Listed here are 9 crystals that contain tin together with their volume per atom, electronic permittivity, band gap and density. The values come from LDA calculations run in the unnamed plane-wave code.

\begin{tabular}{lrrrrr}
\hline
crystal & structure & volume per atom (Å³) & electronic relative permittivity & band gap (eV) & density (g/cm³) \\
\hline
CaSnF6 & Fm-3m & 17.887 & 1.958 & 5.8 & 3.2 \\
HfSnO4 & F-43m & 28.782 & 2.313 & 3.8 & 3.5 \\
SnSiO4 & Cmmm & 9.679 & 4.034 & 2.4 & 6.0 \\
SnO2 & P3\_121 & 14.852 & 4.318 & 1.5 & 5.6 \\
HfSnO4 & Cmmm & 12.056 & 4.574 & 2.4 & 8.3 \\
BaSnO3 & cubic perovskite & 13.610 & 4.784 & 1.1 & 7.4 \\
SnS2 & I-42d & 25.155 & 7.044 & 1.4 & 4.0 \\
Si3SnC4 & P-43m & 11.328 & 7.839 & 1.8 & 4.6 \\
SiSn3C4 & P-43m & 14.016 & 8.998 & 1.7 & 6.4 \\
\hline
\end{tabular}

Crystals with a higher electronic permittivity tend to have a smaller band gap. For SiSn3C4 and BaSnO3, the relation is reversed. The electronic permittivity of SiSn3C4 is higher (8.998 against 4.784), but its band gap is larger (1.7 eV against 1.1 eV). Of all entries, CaSnF6 shows the lowest electronic permittivity, 1.958, while SiSn3C4 shows the highest, 8.998. With LDA, calculated band gaps tend to fall below measured values.